## Computed mean nearest-neighbour distance, shear modulus and band gap for a set of crystals that contain lutetium

In what follows, 16 crystals that contain lutetium are compared by their mean nearest-neighbour distance, shear modulus and band gap, all calculated with PBEsol in the unnamed code.

| crystal | mean nearest-neighbour distance (Å) | shear modulus (GPa) | band gap (eV) |
|---|---|---|---|
| LuV4AgO12 (P-1) | 1.76 | 22.8 | 1.5 |
| LaLuY2O6 (Pm) | 2.25 | 43.1 | 3.9 |
| LuPtBi (half-Heusler) | 2.85 | 44.4 | 0.0 |
| ThLuAl6 (P-6m2) | 2.83 | 47.8 | 0.0 |
| LuPt4P2 (P4_2/mnm) | 2.41 | 49.2 | 0.0 |
| Lu2SO2 (Ima2) | 2.29 | 55.1 | 2.2 |
| LiLuRhSb (F-43m) | 2.81 | 58.5 | 0.7 |
| LuYO3 (Cm) | 2.19 | 62.3 | 3.8 |
| LuYSi2O7 (C2) | 1.74 | 62.5 | 4.7 |
| LuH2 (fluorite) | 2.15 | 65.2 | 0.0 |
| Lu2Si2O7 (C2/m) | 1.74 | 66.0 | 4.6 |
| LuY3O6 (R3) | 2.20 | 66.5 | 4.3 |
| Lu3YO6 (R3) | 2.18 | 70.5 | 4.1 |
| La3LuZr4O14 (R-3m) | 2.13 | 88.3 | 3.4 |
| LaLu3Zr4O14 (R-3m) | 2.12 | 90.9 | 2.6 |
| Lu5Y2GaN8 (P4/mmm) | 2.30 | 134.0 | 0.0 |

Although LuYO3 and LuH2 are almost alike in mean nearest-neighbour distance, at 2.19 Å and 2.15 Å, their band gaps of 3.8 eV and 0.0 eV are clearly apart. A larger mean nearest-neighbour distance is, for the most part, accompanied by a smaller band gap. An exception appears with LuY3O6 and LuV4AgO12. Although LuY3O6 has the larger mean nearest-neighbour distance (2.20 Å against 1.76 Å), its band gap of 4.3 eV is larger than the 1.5 eV of LuV4AgO12. In the comparison of Lu2SO2 with LuH2, the tendency is also broken. Here Lu2SO2 shows the larger mean nearest-neighbour distance, 2.29 Å as opposed to 2.15 Å, but a band gap of 2.2 eV that is larger than the 0.0 eV of LuH2.